The table below lists the formation energy and effective electron mass of 9 crystals of space group Cm, all calculated with PBEsol in GPAW.

| crystal | formation energy (eV/atom) | electron mass (mₑ) |
|---|---|---|
| AlGa5As6 | −0.327 | 0.04 |
| Cd7HgTe8 | −0.348 | 0.04 |
| Zn4Te2SeS | −0.525 | 0.11 |
| Al4SbAs3 | −0.333 | 0.12 |
| Zn4Be2Se3S3 | −0.786 | 0.18 |
| LiCu2Ag2Cl5 | −0.683 | 0.36 |
| Ba3Al2SnO8 | −2.550 | 0.44 |
| CsK3S6 | −0.849 | 0.62 |
| Nb2B2SO7 | −2.267 | 1.81 |

If you take the 4 entries that contain sulfur, their effective electron mass averages 0.68 mₑ. For the others the average is 0.20 mₑ. As a rough rule, crystals with a larger effective electron mass here tend to have a lower formation energy, though not in every case. For Al4SbAs3 and Cd7HgTe8, the effective electron mass is 0.12 mₑ and 0.04 mₑ, and the formation energy is −0.333 eV/atom and −0.348 eV/atom. Here the crystal with the larger effective electron mass has the higher formation energy, against the tendency.

Bear in mind that some of these crystals exist only on paper, and calculations of this kind cannot tell whether all of them can be made.